In this example, 8 crystals that contain lithium are compared. Their band gap and formation energy were calculated with r2SCAN, using GPAW 26.7.0.

```
crystal         structure  band gap (eV)  formation energy (eV/atom)
LiAg3              I4/mmm            0.0                       −0.12
LiAg            CsCl type            0.0                       −0.16
Li2Ga               P-62m            0.0                       −0.22
LiBi            CsCl type            0.0                       −0.38
LiCdP        half-Heusler            1.1                       −0.57
Li2NbSe2             Fmm2            0.0                       −0.79
NaLiTa2Se6           Amm2            1.2                       −0.85
NaLiTaNbSe6            Cm            1.1                       −0.85
```

A mean formation energy of −0.83 eV/atom is found for the 3 crystals that contain selenium, and one of −0.29 eV/atom for all the others. When the crystals are compared in pairs, the one with the higher formation energy usually has the smaller band gap. An exception to this tendency is formed by LiCdP and Li2NbSe2. The formation energy of LiCdP is higher (−0.57 eV/atom against −0.79 eV/atom), yet its band gap (1.1 eV) is larger than that of Li2NbSe2 (0.0 eV).